Listed below are 16 selenium vacancies in crystals that contain selenium together with their density of states near the Fermi level and defect formation energy. These values were obtained from calculations with PBE+D3(BJ) performed in GPAW.

<table>
<tr><th>crystal</th><th>crystal structure</th><th>defect</th><th>DOS within 0.4 eV of the Fermi level (states/eV per atom)</th><th>defect formation energy (eV)</th></tr>
<tr><td>Pt3Se5S</td><td>P3m1</td><td>Se vacancy (site 1 of 5), cell of 35 atoms</td><td>0.28</td><td>2.0</td></tr>
<tr><td>TaMoSe2S2</td><td>P3m1</td><td>Se vacancy (next to 3 Ta), cell of 23 atoms</td><td>0.23</td><td>2.5</td></tr>
<tr><td>Hf2TeSe2S</td><td>P3m1</td><td>Se vacancy (site 1 of 2), cell of 23 atoms</td><td>0.34</td><td>3.9</td></tr>
<tr><td>Pt3TeSe5</td><td>Cm</td><td>Se vacancy (site 5 of 5), cell of 26 atoms</td><td>0.37</td><td>2.4</td></tr>
<tr><td>ZrTiSe4</td><td>P2/m</td><td>Se vacancy (next to 2 Ti and 1 Zr), cell of 23 atoms</td><td>0.35</td><td>2.2</td></tr>
<tr><td>NbMoSe4</td><td>P-6m2</td><td>Se vacancy (next to 3 Nb), cell of 23 atoms</td><td>0.27</td><td>2.6</td></tr>
<tr><td>GeSeS</td><td>P2/m</td><td>Se vacancy, cell of 23 atoms</td><td>0.24</td><td>0.8</td></tr>
<tr><td>NbSe2</td><td>P6_3/mmc</td><td>Se vacancy (site 1 of 2), cell of 35 atoms</td><td>0.60</td><td>1.0</td></tr>
<tr><td>Ti3TaSe8</td><td>P-3m1</td><td>Se vacancy (site 2 of 4), cell of 35 atoms</td><td>0.46</td><td>2.4</td></tr>
<tr><td>NbW3Se4S4</td><td>P3m1</td><td>Se vacancy (site 1 of 4), cell of 35 atoms</td><td>0.22</td><td>2.4</td></tr>
<tr><td>TaMoSe4</td><td>P-6m2</td><td>Se vacancy (next to 3 Mo), −0.75% biaxial strain in the (0001) plane, cell of 23 atoms</td><td>0.47</td><td>3.4</td></tr>
<tr><td>HfSnTe2Se2</td><td>Pm</td><td>Se vacancy (next to 1 Hf and 2 Sn), cell of 23 atoms</td><td>0.31</td><td>1.5</td></tr>
<tr><td>Ta2Mo2Se3S5</td><td>Pm</td><td>Se vacancy (site 1 of 3), cell of 23 atoms</td><td>0.47</td><td>2.8</td></tr>
<tr><td>ZrTeSe</td><td>P3m1</td><td>Se vacancy, cell of 26 atoms</td><td>0.38</td><td>3.5</td></tr>
<tr><td>TaMoSe3S</td><td>P3m1</td><td>Se vacancy (site 1 of 3), cell of 23 atoms</td><td>0.46</td><td>3.3</td></tr>
<tr><td>TaMo3Se8</td><td>P-6m2</td><td>Se vacancy (site 3 of 4), cell of 35 atoms</td><td>0.26</td><td>3.2</td></tr>
</table>

Among these crystals, the Se vacancy in NbW3Se4S4 had the lowest density of states near the Fermi level (0.22 states/eV per atom) and the Se vacancy in NbSe2 the highest (0.60 states/eV per atom). The density of states near the Fermi level did not follow the defect formation energy in any recognizable way among these crystals.

The defect energies were calculated for neutral defects, with atoms exchanged against the pure elements.